Listed here are 10 crystals that contain sulfur with their band gap, density and volume per atom. The values come from calculations with r2SCAN+D3(BJ), run in the unnamed plane-wave code. Mean atomic masses in the table come directly from the formulas, not from the calculations.

```
crystal	structure	band gap (eV)	density (g/cm³)	mean atomic mass (u)	volume per atom (Å³)
Ga2Tl2Se3S	P3m1	0.5	6.284	102.15	26.99
PdSeS	P3m1	0.0	6.544	72.48	18.39
RuS2	Pnnm	1.0	6.024	55.06	15.18
Si3GeS8	I-42m	1.6	2.706	34.45	21.14
Zr3Se5S	R3	0.7	5.147	77.84	25.11
WSnS4	P-3m1	0.0	5.921	71.80	20.13
BiAsTe2S	R3m	0.0	6.785	114.23	27.96
Ga4Se3S	P3m1	1.6	4.776	68.48	23.81
H3C3S	P2_1/c	1.6	1.684	10.16	10.02
NbWS4	P-6m2	0.0	6.008	67.50	18.66
```

In most cases, a crystal whose volume per atom is larger also has a higher mean atomic mass. Compared with PdSeS, Si3GeS8 has a larger volume per atom, 21.14 Å³ against 18.39 Å³. Even so, its mean atomic mass of 34.45 u is lower than that of PdSeS, 72.48 u. Between H3C3S, at 10.02 Å³, and BiAsTe2S, at 27.96 Å³, lie all other volumes per atom of the table.